# Outward shift of the neighbours, defect formation energy and density of states near the Fermi level of point defects in crystals that contain niobium

Here we list 14 point defects in crystals that contain niobium together with their outward shift of the neighbours, defect formation energy and density of states near the Fermi level. The values are results of PBE calculations that we run in VASP 6.6.1.

<table>
<tr><th>crystal</th><th>crystal structure</th><th>defect</th><th>mean outward shift of neighbours (Å)</th><th>defect formation energy (eV)</th><th>DOS within 0.4 eV of the Fermi level (states/eV per atom)</th></tr>
<tr><td>Nb2VN3</td><td>P-6m2</td><td>V vacancy, cell of 23 atoms</td><td>0.11</td><td>4.02</td><td>0.38</td></tr>
<tr><td>NbCr2</td><td>cubic Laves</td><td>Nb-on-Cr antisite, cell of 24 atoms</td><td>0.08</td><td>0.79</td><td>0.99</td></tr>
<tr><td>Ta2NbC3</td><td>I4/mmm</td><td>C vacancy (next to 1 Nb and 5 Ta), cell of 29 atoms</td><td>0.08</td><td>0.57</td><td>0.37</td></tr>
<tr><td>Ti2Ta3NbC6</td><td>Pm</td><td>Ta vacancy (site 1 of 3), cell of 23 atoms</td><td>0.05</td><td>5.42</td><td>0.25</td></tr>
<tr><td>NbVN2</td><td>Pmma</td><td>Nb-on-V antisite, cell of 32 atoms</td><td>0.04</td><td>−0.16</td><td>0.34</td></tr>
<tr><td>NbWSi4</td><td>C2/m</td><td>W-on-Si antisite (next to 2 Nb, 5 Si and 3 W), cell of 36 atoms</td><td>0.03</td><td>2.66</td><td>0.28</td></tr>
<tr><td>Ti3NbCN3</td><td>R3m</td><td>N-on-C antisite, cell of 32 atoms</td><td>0.03</td><td>−1.25</td><td>0.40</td></tr>
<tr><td>Hf5Nb3N8</td><td>P2/m</td><td>Nb-on-Hf antisite (site 2 of 3), cell of 32 atoms</td><td>0.02</td><td>1.31</td><td>0.29</td></tr>
<tr><td>Ti4TaNbRu6</td><td>I4mm</td><td>Ta-on-Ru antisite (next to 2 Nb and 6 Ti), cell of 24 atoms</td><td>0.01</td><td>0.76</td><td>0.46</td></tr>
<tr><td>Nb4C3N</td><td>Fmm2</td><td>N-on-C antisite (site 1 of 2), cell of 24 atoms</td><td>0.01</td><td>−2.08</td><td>0.61</td></tr>
<tr><td>Nb2AlC</td><td>P6_3/mmc</td><td>Al vacancy, −0.75% biaxial strain in the (0001) plane, cell of 31 atoms</td><td>−0.01</td><td>3.25</td><td>0.47</td></tr>
<tr><td>TiTa2NbAl12</td><td>Pmmm</td><td>Al vacancy (site 1 of 6), cell of 31 atoms</td><td>−0.03</td><td>2.17</td><td>0.37</td></tr>
<tr><td>ZrTaNb2Si8</td><td>C222</td><td>Nb vacancy, cell of 35 atoms</td><td>−0.04</td><td>3.70</td><td>0.30</td></tr>
<tr><td>NbW2</td><td>I4/mmm</td><td>W vacancy, cell of 26 atoms</td><td>−0.06</td><td>3.82</td><td>0.59</td></tr>
</table>

The V vacancy in Nb2VN3 shows the largest outward shift of the neighbours in the table, at 0.11 Å, while the W vacancy in NbW2 has the smallest, at −0.06 Å. Sorting by density of states near the Fermi level does not bring the outward shift of the neighbours values into any clear order. We treat the defects as neutral and compute their energies for atom exchange with the pure elements.